### Volume per atom and Fermi velocity of crystals that contain carbon

I used Quantum ESPRESSO with revPBE to calculate the volume per atom and Fermi velocity of 8 crystals that contain carbon, and the table lists the results.

```json
[
  {"crystal": "GeSn2C (P-4m2)", "volume per atom (Å³)": 22.960, "mean Fermi velocity (×10⁵ m/s)": 3.791},
  {"crystal": "Nb2C (CdI2 type)", "volume per atom (Å³)": 14.276, "mean Fermi velocity (×10⁵ m/s)": 2.977},
  {"crystal": "Ta2C (CdI2 type)", "volume per atom (Å³)": 14.072, "mean Fermi velocity (×10⁵ m/s)": 4.528},
  {"crystal": "ZrC (rock salt)", "volume per atom (Å³)": 13.150, "mean Fermi velocity (×10⁵ m/s)": 5.659},
  {"crystal": "NbC (rock salt)", "volume per atom (Å³)": 11.365, "mean Fermi velocity (×10⁵ m/s)": 7.961},
  {"crystal": "V2C (CdI2 type)", "volume per atom (Å³)": 11.024, "mean Fermi velocity (×10⁵ m/s)": 2.075},
  {"crystal": "NbWCN (P3m1)", "volume per atom (Å³)": 10.903, "mean Fermi velocity (×10⁵ m/s)": 3.791},
  {"crystal": "VC (rock salt)", "volume per atom (Å³)": 9.057, "mean Fermi velocity (×10⁵ m/s)": 4.607}
]
```

Among these crystals, the Fermi velocity reaches its maximum of 7.961 ×10⁵ m/s for NbC and its minimum of 2.075 ×10⁵ m/s for V2C. I find no clear connection between the Fermi velocity and the volume per atom of these crystals. The Fermi velocity increases steadily along V2C 2.075 ×10⁵ m/s, Nb2C 2.977 ×10⁵ m/s, Ta2C 4.528 ×10⁵ m/s, where only one element changes, descending one group.